### Bulk modulus, Young's modulus and Debye temperature for a set of crystals that contain magnesium

For 15 crystals that contain magnesium, the bulk modulus, Young's modulus and Debye temperature were calculated with PET-OMat-S+D3(BJ), using UPET 0.3.1. The values are given in the table below. The mean atomic mass is determined by the formula alone and does not come from the calculations.

| crystal | bulk modulus (GPa) | mean atomic mass (u) | Young's modulus (GPa) | elastic Debye temperature (K) |
|---|---|---|---|---|
| NaLaMgMoO6 (F-43m) | 145.02 | 38 | 119.2 | 423.0 |
| Mg2GeSnN4 (Pc) | 135.46 | 37 | 176.0 | 536.8 |
| Mg3SiSn2N6 (P31m) | 130.68 | 35 | 171.6 | 543.2 |
| MgZnSi2As4 (I-4) | 68.77 | 56 | 89.4 | 341.7 |
| Y4MgZnS8 (F-43m) | 67.95 | 50 | 66.9 | 310.3 |
| Ca2Mg4Se3S3 (P2/m) | 66.22 | 43 | 112.0 | 438.6 |
| MgZn3Be2Se6 (P31m) | 65.18 | 59 | 77.4 | 303.3 |
| K2MgMnF6 (C2/m) | 56.10 | 27 | 70.8 | 402.8 |
| Mg2Ge2SbAs3 (C2) | 52.08 | 68 | 59.1 | 257.1 |
| Mg2Hg2Se3S (Fmm2) | 50.45 | 90 | 37.9 | 176.4 |
| Mg2PI (R-3m) | 48.11 | 52 | 73.8 | 326.9 |
| Mg3ZnTeSe3 (P1) | 47.44 | 63 | 41.6 | 221.9 |
| Mg6Te2Se3S (P3m1) | 45.70 | 56 | 33.3 | 210.7 |
| Mg3Cd3Te4S2 (Pm) | 42.33 | 82 | 35.0 | 181.6 |
| MgZn2Cd3Hg2Te8 (C2) | 40.80 | 120 | 38.5 | 160.7 |

The Young's modulus ranges from 33.3 GPa for Mg6Te2Se3S to 176.0 GPa for Mg2GeSnN4. A higher Young's modulus tends to go with a higher Debye temperature in this table. This does not hold for MgZn2Cd3Hg2Te8 and Mg6Te2Se3S. The Young's modulus of MgZn2Cd3Hg2Te8 is higher (38.5 GPa against 33.3 GPa), but its Debye temperature is lower (160.7 K against 210.7 K). Whether each of these crystals can actually be made is not established by such calculations. Some are known only on paper.